## Formation energies computed for crystals that contain lanthanum

For 13 crystals that contain lanthanum, formation energies were computed at the PBE level with VASP, as listed below. Mean atomic mass comes from the formula, not from the calculations.

| crystal | structure | formation energy (eV/atom) | mean atomic mass (u) |
|---|---|---|---|
| La3Ga5Co2Sn4 | Immm | −0.46 | 97.00 |
| LaIn6Fe3 | Pmmn | −0.05 | 99.54 |
| KLaV2O6 | P4/mmm | −2.66 | 37.59 |
| La2Ga10Ni | I4/mmm | −0.48 | 79.52 |
| CaLaCu4Ge4 | C2/m | −0.47 | 72.37 |
| La2Pt2SiGe | Imm2 | −1.13 | 128.12 |
| LaY3Mn4Si4 | P4mm | −0.56 | 61.48 |
| KLaMgTeO6 | F-43m | −2.15 | 42.59 |
| LaDyCr10 | Immm | 0.37 | 68.45 |
| La3YCl12 | P-6 | −2.40 | 58.19 |
| LaY3N4 | Pm-3m | −1.56 | 57.71 |
| LaY3Ni4Si4 | P4mm | −0.77 | 62.73 |
| La2AlCo2 | P4/mbm | −0.18 | 84.53 |

Crystals with a higher formation energy mostly have a higher mean atomic mass as well. The trend breaks for LaDyCr10 and La2Pt2SiGe. Although the formation energy of LaDyCr10 is higher, at 0.37 eV/atom against −1.13 eV/atom, its mean atomic mass of 68.45 u is lower than the 128.12 u of La2Pt2SiGe. Of all entries, LaDyCr10 reaches the highest formation energy (0.37 eV/atom), while KLaV2O6 has the lowest (−2.66 eV/atom).